## Sheets that contain tellurium: calculated electron affinity, ionisation energy and band gap

Calculations were carried out with VASP at the rSCAN level for 6 sheets that contain tellurium. The electron affinity, ionisation energy and band gap obtained are listed below. The crystal structures had been relaxed beforehand with PBEsol.

```
crystal    electron affinity (eV)  ionisation energy (eV)  band gap (eV)
As2Te3                        3.7                     4.6          0.915
Bi3SbTe6                      4.3                     5.4          1.146
WMoTe4                        3.7                     5.0          1.275
WMo2Te2S4                     3.8                     5.4          1.622
GaTe                          3.8                     5.5          1.761
GaIn2Te3                      3.7                     5.6          1.906
```

The extremes of the band gap are given by GaIn2Te3 with 1.906 eV at the upper end and by As2Te3 with 0.915 eV at the lower end. Where the ionisation energy is higher, the band gap is mostly larger too. Bi3SbTe6 goes against this: its ionisation energy is higher than that of WMoTe4 (5.4 eV against 5.0 eV), yet its band gap is smaller (1.146 eV against 1.275 eV).